# Calculated electron–phonon coupling constant, formation energy, phonon-limited resistivity at 300 K and volume per atom of crystals of space group P-6m2

The following table contains calculated electron–phonon coupling constant, formation energy, phonon-limited resistivity at 300 K and volume per atom for 9 crystals of space group P-6m2. The calculations used r2SCAN as implemented in the unnamed code.

| crystal | electron–phonon coupling λ | formation energy (eV/atom) | resistivity from phonons at 300 K (μΩ cm) | volume per atom (Å³) |
|---|---|---|---|---|
| HfNb5N6 | 0.241 | -1.388 | 32 | 10.799 |
| InCu6Sn | 0.338 | 0.009 | 7 | 13.938 |
| TaPt6Mo | 0.345 | -0.500 | 28 | 15.427 |
| ZrTiN2 | 0.385 | -1.799 | 20 | 10.786 |
| Nb5MoN6 | 0.463 | -1.123 | 47 | 10.553 |
| ZrNi6Si4 | 0.482 | -0.673 | 45 | 12.028 |
| Ta3MoN4 | 0.632 | -1.100 | 33 | 10.601 |
| Hf2TaN3 | 0.898 | -1.405 | 55 | 11.486 |
| TiW3N4 | 0.909 | -0.663 | 42 | 9.977 |

In general, the electron–phonon coupling constant is larger where the phonon-limited resistivity at 300 K is higher. HfNb5N6 and ZrTiN2 are one exception. HfNb5N6 has the higher phonon-limited resistivity at 300 K of the two, 32 μΩ cm compared with 20 μΩ cm, while its electron–phonon coupling constant, 0.241, is smaller than that of ZrTiN2, 0.385. The tendency is also not followed by Nb5MoN6 relative to Ta3MoN4: with a higher phonon-limited resistivity at 300 K (47 μΩ cm as opposed to 33 μΩ cm), Nb5MoN6 has a smaller electron–phonon coupling constant (0.463 as opposed to 0.632).